Calculations with PBE, performed in VASP 6.6.1, provide the defect formation energy, outward shift of the neighbours and maximum shift of a host atom of the 15 chlorine vacancies in crystals that contain chlorine tabulated below.

<table>
<tr><th>crystal</th><th>crystal structure</th><th>defect</th><th>defect formation energy (eV)</th><th>mean outward shift of neighbours (Å)</th><th>max. shift of a host atom (Å)</th></tr>
<tr><td>AgCl</td><td>rock salt</td><td>Cl vacancy, cell of 31 atoms</td><td>0.65</td><td>−0.7</td><td>0.78</td></tr>
<tr><td>Rb4FeSbCl12</td><td>P4/mmm</td><td>Cl vacancy (site 2 of 4), cell of 35 atoms</td><td>1.16</td><td>−0.1</td><td>0.64</td></tr>
<tr><td>Ni3Sn2PCl</td><td>R3m</td><td>Cl vacancy, cell of 27 atoms</td><td>1.25</td><td>−0.1</td><td>0.29</td></tr>
<tr><td>CsRbCl2O6</td><td>R3m</td><td>Cl vacancy (site 2 of 2), cell of 29 atoms</td><td>1.30</td><td>−0.5</td><td>1.58</td></tr>
<tr><td>KAuCl4</td><td>P2_1/c</td><td>Cl vacancy (site 2 of 4), cell of 23 atoms</td><td>1.40</td><td>0.0</td><td>0.31</td></tr>
<tr><td>FePCl</td><td>Pmn2_1</td><td>Cl vacancy, cell of 23 atoms</td><td>2.11</td><td>0.1</td><td>0.13</td></tr>
<tr><td>Mg2CdPI2Cl</td><td>P4/mmm</td><td>Cl vacancy, cell of 27 atoms</td><td>2.49</td><td>0.3</td><td>0.35</td></tr>
<tr><td>Ag4Br3Cl</td><td>Pm-3m</td><td>Cl vacancy, cell of 31 atoms</td><td>2.50</td><td>0.1</td><td>0.34</td></tr>
<tr><td>Ag2BrCl</td><td>R-3m</td><td>Cl vacancy, −1.5% biaxial strain in the (0001) plane, cell of 27 atoms</td><td>2.68</td><td>0.3</td><td>0.37</td></tr>
<tr><td>Rb2WCl6</td><td>Fm-3m</td><td>Cl vacancy, cell of 35 atoms</td><td>3.05</td><td>0.3</td><td>0.28</td></tr>
<tr><td>TlCl</td><td>rock salt</td><td>Cl vacancy, cell of 31 atoms</td><td>3.13</td><td>−0.1</td><td>0.10</td></tr>
<tr><td>NaAg3Br2Cl2</td><td>P4mm</td><td>Cl vacancy (next to 2 Ag and 4 Na), cell of 31 atoms</td><td>3.35</td><td>0.1</td><td>0.35</td></tr>
<tr><td>AlCl3</td><td>R-3c</td><td>Cl vacancy, cell of 31 atoms</td><td>3.46</td><td>0.2</td><td>0.26</td></tr>
<tr><td>Na3I2Cl</td><td>P-3m1</td><td>Cl vacancy, cell of 23 atoms</td><td>4.31</td><td>0.0</td><td>0.06</td></tr>
<tr><td>Na3ICl2</td><td>P-3m1</td><td>Cl vacancy, cell of 23 atoms</td><td>4.38</td><td>0.0</td><td>0.03</td></tr>
</table>

Crystals with a larger maximum shift of a host atom tend to have a lower defect formation energy, although the relation is not strict. A counterexample is provided by the Cl vacancy in NaAg3Br2Cl2 and the Cl vacancy in FePCl. The former has the larger maximum shift of a host atom, 0.35 Å as opposed to 0.13 Å, but the higher defect formation energy, 3.35 eV as opposed to 2.11 eV.

Another case of this kind concerns the Cl vacancy in Ag2BrCl and the Cl vacancy in Ni3Sn2PCl. The maximum shift of a host atom of the Cl vacancy in Ag2BrCl, at 0.37 Å, is larger than the 0.29 Å found for the Cl vacancy in Ni3Sn2PCl. Nevertheless, its defect formation energy is higher, with 2.68 eV compared with 1.25 eV. Of all crystals listed, the Cl vacancy in CsRbCl2O6 shows the largest maximum shift of a host atom (1.58 Å). At the other end of the range stands the Cl vacancy in Na3ICl2, with 0.03 Å. Averaged over the 3 crystals that contain rubidium, the maximum shift of a host atom is 0.83 Å. The average for the other crystals is 0.28 Å. All defects considered are neutral. Their energies refer to atoms exchanged with the pure elements.